We calculated the minimum direct gap, ionisation energy and electron affinity of 7 sheets that contain zirconium. The method was r2SCAN+rVV10, and the runs were done in VASP. The geometries were fixed in advance. They had been relaxed with PBE+D3(BJ).

```
crystal	form	minimum direct gap (eV)	ionisation energy (eV)	electron affinity (eV)
ZrS2	parallel, S over a deeper S	1.967	6.7	5.4
ZrSnS4	2 layers	1.255	6.9	6.4
ZrHf4S10	single layer	1.510	6.7	5.2
ZrSe3	single layer	0.851	5.5	5.0
Zr3Se2S4	2 layers	1.117	6.3	5.3
ZrSeS	4 layers	0.910	6.2	5.9
ZrSnSe2S2	single layer	1.065	6.5	6.3
```

- ZrS2 has the largest minimum direct gap here, 1.967 eV. ZrSe3 has the smallest, 0.851 eV.
- Put the ionisation energy next to the minimum direct gap. Where the ionisation energy is higher, the minimum direct gap is mostly larger as well.
- Not every pair follows this. For ZrSnS4, the ionisation energy is 6.9 eV, above the 6.7 eV of ZrS2. But the minimum direct gap of ZrSnS4 is 1.255 eV, which is smaller than the 1.967 eV of ZrS2.
- Group the crystals. The 4 that contain selenium have a mean minimum direct gap of 0.986 eV. The remaining ones have a mean of 1.577 eV.